**Calculated band gaps of crystals of space group P6_3mc**

This table gives calculated band gaps for 12 crystals of space group P6_3mc. The calculations used r2SCAN and were run in VASP. Before the calculations, each structure was relaxed with PBE. The mean atomic mass is not a calculated result. It follows from the formula.

| crystal | band gap (eV) | mean atomic mass (u) |
|---|---|---|
| SiSnC2 | 1.89 | 42.70 |
| CdS | 1.53 | 72.23 |
| Be2HgS3 | 1.37 | 52.47 |
| HfSiC2 | 1.34 | 57.65 |
| PbS | 0.83 | 119.63 |
| Li2MnMo3O8 | 0.77 | 34.62 |
| Li2V3MnO8 | 0.22 | 24.97 |
| TaSiC2 | 0.00 | 58.26 |
| WSiC2 | 0.00 | 58.99 |
| SrMnS3 | 0.00 | 47.75 |
| TaAgS2 | 0.00 | 88.23 |
| CaMnS3 | 0.00 | 38.24 |

The mean band gap is 0.25 eV among the 4 crystals that contain manganese and 0.87 eV among the others. The mean atomic mass does not follow the band gap in any clear way.